## Results for point defects in crystals that contain lead: defect formation energy and maximum shift of a host atom

Runs with MACE-MPA-0 in MACE give the defect formation energy and maximum shift of a host atom of 12 point defects in crystals that contain lead shown below.

```
crystal,crystal structure,defect,defect formation energy (eV),max. shift of a host atom (Å)
SnPbTeSe2,–,"Se-on-Te antisite, sheet, cell of 35 atoms",-0.3,0.060
Cd2Pb3Te2S3,Cm,"Pb-on-Te antisite (site 1 of 2), cell of 30 atoms",1.4,0.092
TiSnPb2O6,I4mm,"Pb vacancy, cell of 29 atoms",3.8,0.140
CaPbTe2,P4/mmm,"Te vacancy (next to 4 Ca and 2 Pb), cell of 31 atoms",2.7,0.145
Si5PbC6,P3m1,"Cu interstitial, cell of 37 atoms",3.2,0.150
Nb4Co4Sn3Pb,P-43m,"Co vacancy, cell of 23 atoms",2.3,0.153
ZrTi2Pb3O9,Cmm2,"Zr-on-Ti antisite, cell of 30 atoms",-0.3,0.163
PbSb2O6,P-31m,"O vacancy, cell of 26 atoms",3.8,0.182
CaRuPb2O6,R-3,"Pb vacancy, cell of 29 atoms",2.9,0.203
BaPbO3,Imma,"H interstitial, cell of 31 atoms",-1.2,0.639
Li8PbO6,R-3,"O vacancy, cell of 29 atoms",3.5,0.642
Au4PbBi,F-43m,"Pb interstitial, cell of 25 atoms",1.9,1.383
```

Knowing the defect formation energy of a crystal here says little about its maximum shift of a host atom.

Each defect is neutral. Atoms removed or added are exchanged with the pure elements.